Crystals of four elements: band gap and effective electron mass

We calculated the band gap and effective electron mass of 9 crystals of four elements with PBE, using SIESTA. The results are given in the table. The crystal structures had been relaxed beforehand with r2SCAN. The mean atomic mass is not a calculated result. It follows from the formula.

```
crystal             band gap (eV)  electron mass (mₑ)  mean atomic mass (u)
MgGe2SnN4 (Cm)              0.849               0.539                    43
Sr2ZrSnO6 (I4/m)            4.017               0.501                    48
Li8Se3SO16 (P1)             4.333               0.840                    21
Zr3SnPb2O9 (P-3m1)          2.245               0.306                    63
Sc2TaNbO8 (Cm)              3.197               1.931                    41
HfSnSO2 (P4/mmm)            0.708               0.125                    72
Sc2Al2InN5 (C2/m)           1.410               0.461                    33
ScTa2InO8 (Cm)              2.908               1.253                    54
ZrTiPb2O6 (Fm-3m)           2.360               0.715                    65
```

Crystals with a larger band gap mostly have a larger effective electron mass as well. Sr2ZrSnO6 and ScTa2InO8 go against this tendency. The band gap of Sr2ZrSnO6 is larger (4.017 eV against 2.908 eV), yet its effective electron mass is smaller (0.501 mₑ against 1.253 mₑ). Averaged over the 3 crystals that contain scandium, the effective electron mass is 1.215 mₑ. The other crystals average 0.504 mₑ. The effective electron mass is largest for Sc2TaNbO8 and smallest for HfSnSO2.